The table below lists the bulk modulus and Poisson's ratio of 7 crystals of two elements, which I calculated with PBE in CP2K 2026.2.

```
crystal,bulk modulus (GPa),Poisson's ratio
WC (WC type),392.76,0.20
WMo3 (P4/mmm),275.72,0.30
ScN (zinc blende),139.49,0.35
SrSi2 (I4_1/amd),54.67,0.22
LaIn3 (Cu3Au type),48.88,0.27
BaAl2 (cubic Laves),42.38,0.20
HgSe (zinc blende),41.80,0.35
```

A near match in bulk modulus, 42.38 GPa for BaAl2 and 41.80 GPa for HgSe, does not carry over to the Poisson's ratio, which is 0.20 and 0.35. In this set, the bulk modulus and the Poisson's ratio appear to vary independently of each other.